### Maximum zone-centre phonon frequency without LO shift and electron mean free path at 300 K of crystals that contain iridium

I calculated the maximum zone-centre phonon frequency without LO shift and electron mean free path at 300 K of 16 crystals that contain iridium with PBEsol, using the unnamed plane-wave code, and collected the results in the table below.

| crystal | structure | max. phonon at Γ, no LO shift (cm⁻¹) | electron mean free path at 300 K (nm) |
|---|---|---|---|
| NbIr3 | Cu3Au type | 171.8 | 19.1 |
| Al3NiAgIr | P4mm | 399.0 | 18.8 |
| IrO2 | rutile | 750.4 | 16.3 |
| Al3NiPtIr | P4mm | 402.9 | 16.0 |
| RhIrWMo | Pmmm | 213.0 | 12.9 |
| HfIr3 | Cu3Au type | 178.9 | 9.5 |
| Al7Ir | Cmmm | 380.9 | 8.0 |
| TiIr3 | Cu3Au type | 217.2 | 7.9 |
| IrRu | WC type | 228.5 | 7.0 |
| Cu2RhIr | P3m1 | 257.3 | 6.9 |
| NbAl2Ir | P4/mmm | 369.6 | 6.3 |
| Ta2CuIr | I4/mmm | 211.6 | 4.5 |
| Ga4CuIr | I422 | 285.7 | 3.9 |
| IrW7 | Pm-3 | 254.2 | 3.7 |
| IrMo7 | Pm-3 | 283.5 | 3.4 |
| NbCu2Ir | P4/mmm | 240.9 | 2.5 |

I find the longest electron mean free path at 300 K for NbIr3 (19.1 nm) and the shortest electron mean free path at 300 K for NbCu2Ir (2.5 nm). In this table I see no clear relation between the electron mean free path at 300 K and the maximum zone-centre phonon frequency without LO shift.

Of the crystals in the table, 4 contain copper. Their mean electron mean free path at 300 K is 4.5 nm, while the others average 10.7 nm. Although IrO2 (16.3 nm) and Al3NiPtIr (16.0 nm) are close in electron mean free path at 300 K, their maximum zone-centre phonon frequency without LO shift differs clearly, with 750.4 cm⁻¹ for IrO2 against 402.9 cm⁻¹ for Al3NiPtIr.